The table below lists the longitudinal speed of sound, volume per atom and Debye temperature of 9 crystals of the Cu3Au type that contain palladium. All values were calculated with PET-OMAD-S in UPET 0.3.1.

| crystal | longitudinal speed of sound (km/s) | volume per atom (Å³) | elastic Debye temperature (K) |
|---|---|---|---|
| PdRh3 | 5.94 | 13.7 | 448.9 |
| Pd3Ru | 5.38 | 14.2 | 390.6 |
| LiPd3 | 4.71 | 13.9 | 325.0 |
| Pd3Pt | 4.44 | 14.6 | 257.1 |
| CuPd3 | 4.61 | 13.8 | 286.9 |
| InPd3 | 4.31 | 15.6 | 258.6 |
| Ag3Pd | 4.08 | 16.0 | 255.5 |
| LuPd3 | 4.45 | 16.3 | 314.4 |
| Pd3Sn | 4.68 | 15.7 | 312.3 |

Across most of the table, the crystals with a higher longitudinal speed of sound are the ones with a smaller volume per atom. One exception is Pd3Ru compared with CuPd3: its longitudinal speed of sound is higher, 5.38 km/s against 4.61 km/s, but its volume per atom of 14.2 Å³ is larger than the 13.8 Å³ of CuPd3. The volume per atom ranges from 13.7 Å³ for PdRh3 to 16.3 Å³ for LuPd3.